A worked example: effective electron mass, density and minimum direct gap in crystals that contain antimony

We calculated the effective electron mass, density and minimum direct gap of 11 crystals that contain antimony with r2SCAN, running the calculations in the unnamed plane-wave code. The table gathers the results.

| crystal | structure | electron mass (mₑ) | density (g/cm³) | minimum direct gap (eV) |
|---|---|---|---|---|
| Al5Sb2P3 | R3m | 0.360 | 3.280 | 0.894 |
| Al6Sb3As2P | P31m | 0.151 | 3.825 | 0.782 |
| Li2NbSbO6 | P4/m | 0.376 | 4.807 | 3.128 |
| GaAlSb2 | I-42d | 0.157 | 4.843 | 1.211 |
| AlGa2Sb2As | P3m1 | 0.093 | 5.005 | 0.617 |
| AlGaIn2Sb4 | P-4m2 | 0.034 | 5.267 | 0.447 |
| AlGa2In2Sb5 | I-4m2 | 0.031 | 5.313 | 0.425 |
| Cd2Sb2O7 | C2/m | 0.277 | 5.615 | 2.164 |
| Ba2ScSbO6 | P4/mmm | 0.390 | 6.388 | 1.399 |
| ZnCdSb2O7 | Imma | 0.231 | 6.715 | 1.583 |
| ZrTiCo2Sb2 | P-4m2 | 1.829 | 7.826 | 1.263 |

In this table, minimum direct gap and effective electron mass tend to move in the same direction, with a larger minimum direct gap in most cases pairing with a larger effective electron mass. Cd2Sb2O7 and ZrTiCo2Sb2 run against this tendency. Cd2Sb2O7 has the larger minimum direct gap of the two (2.164 eV and 1.263 eV), while its effective electron mass is smaller (0.277 mₑ and 1.829 mₑ). The same kind of deviation appears for ZnCdSb2O7 and Al5Sb2P3. Although ZnCdSb2O7 has the larger minimum direct gap of the two (1.583 eV versus 0.894 eV), its effective electron mass is smaller: 0.231 mₑ for ZnCdSb2O7 and 0.360 mₑ for Al5Sb2P3. For effective electron mass, the table runs from 0.031 mₑ for AlGa2In2Sb5 up to 1.829 mₑ for ZrTiCo2Sb2.